## Distance to the site's neighbours, maximum gap near the Fermi level and change in volume per atom of point defects in crystals that contain indium

We calculated the distance to the site's neighbours, maximum gap near the Fermi level and change in volume per atom of 8 point defects in crystals that contain indium with PBE, using VASP 6.6.1. The results are listed below.

| crystal | crystal structure | defect | mean distance to neighbours (Å) | max. gap near the Fermi level (eV) | change in volume (%) |
|---|---|---|---|---|---|
| GaInP2 | P3m1 | 11.1% Cd | 2.581 | 0.5 | 0.890 |
| Al3Ga2InN6 | Cm | 16.7% Ge | 1.945 | 1.7 | 1.986 |
| Al2GaInN4 | Cm | 12.5% Mg | 2.071 | 1.6 | 1.346 |
| InBr | Cmcm | Cd-doped, cell of 24 atoms | 3.169 | 0.5 | -3.186 |
| AlGa3InAs5 | Imm2 | 10% Si | 2.434 | 0.2 | -0.438 |
| AlInSbP | R3m | Ge-doped, cell of 28 atoms | 2.588 | 0.2 | 0.887 |
| Al2GaInO6 | R3 | Sc-doped, cell of 40 atoms | 2.105 | 3.1 | 1.260 |
| Cs2InAgCl6 | Fm-3m | Si-doped, cell of 40 atoms | 2.250 | 0.6 | -0.494 |

- The distance to the site's neighbours is largest for Cd-doped InBr, at 3.169 Å, and smallest for Al3Ga2InN6 with 16.7% Ge, at 1.945 Å.
- Compared pair by pair, the crystal whose distance to the site's neighbours is larger usually has the smaller change in volume per atom.
- GaInP2 with 11.1% Cd and Si-doped Cs2InAgCl6 run counter to this tendency. The distance to the site's neighbours of GaInP2 with 11.1% Cd (2.581 Å) exceeds that of Si-doped Cs2InAgCl6 (2.250 Å), whereas the change in volume per atom of GaInP2 with 11.1% Cd (0.890 %) is larger than that of Si-doped Cs2InAgCl6 (-0.494 %).
- The 5 crystals that contain gallium have a mean distance to the site's neighbours of 2.227 Å, the others a mean of 2.669 Å.